## Elastic constant C11, elastic constant C13 and bulk modulus for crystals of space group P4/mbm

This table gives the elastic constant C11, elastic constant C13 and bulk modulus of 9 crystals of space group P4/mbm. Every value was computed with MACE-MPA-0 using MACE 0.3.16.

```
crystal,C11 (GPa),C13 (GPa),bulk modulus (GPa)
HfPbO3,252.60,110.96,165
Y3Ag2,57.46,40.65,49
SrHfO3,250.90,94.01,154
Hf2AlNi2,180.71,115.80,139
Cs3CuF5,33.78,13.69,20
MnCr2B2,541.62,177.31,266
Nb2MnB2,450.81,214.84,283
MgHfO3,235.34,84.89,174
La2Cu2Ag,70.03,46.96,54
```

MnCr2B2 has the highest elastic constant C11 in the table, at 541.62 GPa, and Cs3CuF5 the lowest, at 33.78 GPa. Sorting by bulk modulus shows a tendency: the higher the bulk modulus, the higher the elastic constant C11, with some departures. Consider Nb2MnB2 and MnCr2B2. Although the bulk modulus of Nb2MnB2 is higher (283 GPa against 266 GPa), its elastic constant C11 is lower: 450.81 GPa against 541.62 GPa.